### Calculated band gaps for crystals of three elements

Using VASP with rSCAN, we computed the band gaps of 8 crystals of three elements. The table gives the values. We did not relax the structures again. They had been relaxed earlier with PBE. We did not compute the mean atomic mass. It was obtained from the chemical formula.

```
crystal          mean atomic mass (u)  band gap (eV)
LiCuF2 (P4/mmm)                 27.12          0.000
RuTeSe (Pmn2_1)                102.55          0.677
LiBS2 (I-42d)                   20.47          2.849
NaNbO3 (P4/mbm)                 32.78          2.033
CrMoN (P4/nmm)                  53.98          0.000
Ti2HgN2 (P4mm)                  64.87          0.000
ZnPbSe2 (P3m1)                 107.63          0.949
Zr3NbC4 (R-3m)                  51.83          0.000
```

The mean atomic mass did not follow the band gap in any clear way here.